Crystals of the CsCl type: maximum zone-centre phonon frequency without LO shift and volume per atom

The maximum zone-centre phonon frequency without LO shift and volume per atom of 12 crystals of the CsCl type were calculated with PBE in Quantum ESPRESSO and are gathered in the table that follows. PBE usually gives volumes slightly larger than measured, and so densities slightly too low.

| crystal | max. phonon at Γ, no LO shift (cm⁻¹) | volume per atom (Å³) |
|---|---|---|
| BeAu | 254 | 12.99 |
| CsBr | 55 | 42.23 |
| NbRu | 122 | 15.94 |
| TiBe | 472 | 12.62 |
| FeCo | 246 | 11.52 |
| InIr | 152 | 17.27 |
| GaNi | 198 | 12.44 |
| LiAu | 324 | 15.28 |
| WMo | 183 | 15.91 |
| AlCu | 242 | 13.32 |
| MgAu | 190 | 18.01 |
| TiNi | 203 | 13.66 |

On the whole, the volume per atom runs against the maximum zone-centre phonon frequency without LO shift. Where the maximum zone-centre phonon frequency without LO shift is higher, the volume per atom is usually smaller. Not every pair follows it, however. For LiAu the maximum zone-centre phonon frequency without LO shift is 324 cm⁻¹ and for GaNi it is 198 cm⁻¹, so LiAu has the higher maximum zone-centre phonon frequency without LO shift, but its volume per atom of 15.28 Å³ is larger than the 12.44 Å³ found for GaNi. No crystal here exceeds CsBr in volume per atom, and none falls below FeCo, whose value of 11.52 Å³ compares with 42.23 Å³ for CsBr.